# The minimum direct gap and mean nearest-neighbour distance of crystals that contain fluorine

The table collects calculated minimum direct gap and mean nearest-neighbour distance for 9 crystals that contain fluorine. The method was PBE+D3(BJ), and the program VASP 6.6.1.

| crystal | structure | minimum direct gap (eV) | mean nearest-neighbour distance (Å) |
|---|---|---|---|
| BaBiS2F | P4/nmm | 0.94 | 2.630 |
| SnPF | P3m1 | 0.90 | 2.514 |
| NaAsNF | R3m | 2.13 | 2.109 |
| Ti2BrN2F | Pmm2 | 0.60 | 2.103 |
| LuCuH2F2 | R3m | 1.87 | 2.033 |
| TaSbF8 | C2/m | 1.24 | 1.986 |
| InH4NF4 | I4/mcm | 4.06 | 1.553 |
| GaH4NF4 | I4/mcm | 5.24 | 1.463 |
| AlH4NF4 | I4/mcm | 6.60 | 1.418 |

The largest minimum direct gap in the table belongs to AlH4NF4, at 6.60 eV, and the smallest to Ti2BrN2F, at 0.60 eV. Crystals with a larger minimum direct gap mostly have a smaller mean nearest-neighbour distance.

Compare BaBiS2F with Ti2BrN2F. The minimum direct gap of BaBiS2F is 0.94 eV, that of Ti2BrN2F 0.60 eV, and yet the mean nearest-neighbour distance of BaBiS2F (2.630 Å) is larger than that of Ti2BrN2F (2.103 Å). The 4 crystals that contain hydrogen have a mean minimum direct gap of 4.44 eV, the others one of 1.16 eV. In the series AlH4NF4 6.60 eV, GaH4NF4 5.24 eV, InH4NF4 4.06 eV, only one element changes, moving down its group, and the minimum direct gap falls at each step.